# Table of ionisation energy, electron affinity and band gap for films that contain lithium

The following table holds results for 9 films that contain lithium, namely their ionisation energy, electron affinity and band gap. These were computed with r2SCAN in the unnamed code.

```
crystal            crystal structure                    film  ionisation energy (eV)  electron affinity (eV)  band gap (eV)
LiCoF4(010)                   P2_1/c                   4.8 Å                   8.259                    7.08           1.18
Li2O(311)               antifluorite                  13.8 Å                   4.326                    1.21           3.11
LiAlO2(11-20)                   R-3m                   8.4 Å                   6.093                    1.85           4.24
Li2Nb2SeO5(10-11)                  –  9 Å, Se at the surface                   6.948                    4.50           2.45
LiCuS(11-20)                P6_3/mmc                   9.7 Å                   5.638                    3.11           2.53
Li2HCl(11-20)                   R-3m                  15.0 Å                   5.763                    1.43           4.33
Li5NCl2(11-20)                  R-3m                   9.0 Å                   3.591                    1.54           2.05
LiLaTiO4(100)                 P4/nmm                   3.8 Å                   6.110                    2.10           4.01
Li2NbBiO6(11-20)                 R-3                   5.3 Å                   7.053                    5.36           1.70
```

The two ends of the ionisation energy column are LiCoF4(010), whose value of 8.259 eV is the highest, and Li5NCl2(11-20), whose value of 3.591 eV is the lowest. As a general tendency, the electron affinity and the ionisation energy rise together: crystals whose electron affinity is larger usually have a higher ionisation energy. This does not hold for LiCuS(11-20) and LiAlO2(11-20). Although LiCuS(11-20) has the larger electron affinity of the two (3.11 eV against 1.85 eV), its ionisation energy is lower, at 5.638 eV against 6.093 eV.